The data cover 10 crystals that contain arsenic. For each one the table gives the shear modulus and formation energy. We calculated them with SevenNet-l3i5, using SevenNet.

| crystal | shear modulus (GPa) | formation energy (eV/atom) |
|---|---|---|
| Al2Ga3As4P (R3m) | 32 | −0.43 |
| BiSb5As6 (Cm) | 12 | 0.04 |
| NaCuAs (P6_3/mmc) | 17 | −0.21 |
| ZnCdSi2As4 (I-4) | 22 | −0.16 |
| SbAsO5 (C2/c) | 38 | −1.22 |
| Ga7Sb2As5 (R3m) | 26 | −0.27 |
| In8Sb6AsP (Imm2) | 15 | −0.13 |
| HfCo3Ir3As4 (Amm2) | 42 | −0.36 |
| Li6BiAsO8 (P2) | 48 | −1.66 |
| NiPtAs4 (P2_1/c) | 44 | −0.40 |

Among these crystals, the shear modulus of Li6BiAsO8 is highest, at 48 GPa. The shear modulus of BiSb5As6 is lowest, at 12 GPa. In most cases, the shear modulus is lower where the formation energy is higher. This is a tendency, not a rule. The trend does not hold for HfCo3Ir3As4 and Al2Ga3As4P. Formation energy: −0.36 eV/atom for HfCo3Ir3As4, −0.43 eV/atom for Al2Ga3As4P. Shear modulus: 42 GPa for HfCo3Ir3As4, 32 GPa for Al2Ga3As4P. So HfCo3Ir3As4 has the higher formation energy, but its shear modulus is higher. Mean shear modulus: 23 GPa for the 4 crystals that contain antimony, 34 GPa for the others.